For 11 crystals of four elements, we calculated net spin moments per atom with TASK as implemented in VASP 6.6.1, and the results are collected below. The structures used here had already been relaxed with r2SCAN. The mean atomic mass in the table is not a calculated result: it follows directly from the chemical formula.

```
crystal     structure  mean atomic mass (u)  net moment per atom (μB)
ZnCuSn2O6          R3                    46                      0.10
MnInAsSe          R3m                    81                      1.25
HfNbV2N4       P4/mmm                    54                      0.55
Ba2TaFeO6       Fm-3m                    61                      0.50
AlGaFe2Co4     P4/nmm                    56                      1.34
BaSrRu2O6        Imm2                    52                      0.44
Mg2ZnNiO4          Pm                    30                      0.25
NiCu2SnS4         I-4                    54                      0.25
AlGaFe2Co4     P4/mmm                    56                      1.33
MnAlSbS           R3m                    59                      1.25
TiNbV2O8         P2/m                    31                      0.25
```

For the net spin moment per atom, the extremes are AlGaFe2Co4 (P4/nmm) (1.34 μB) and ZnCuSn2O6 (0.10 μB). There is a clear tendency in the table for a larger net spin moment per atom to come with a higher mean atomic mass.

Look at AlGaFe2Co4 (P4/nmm) and MnInAsSe to see that the rule is not strict: AlGaFe2Co4 (P4/nmm) has a larger net spin moment per atom (1.34 μB against 1.25 μB), but a lower mean atomic mass (56 u against 81 u). If we split the table, the 3 crystals that contain aluminium average 1.31 μB in net spin moment per atom, the remaining ones 0.45 μB.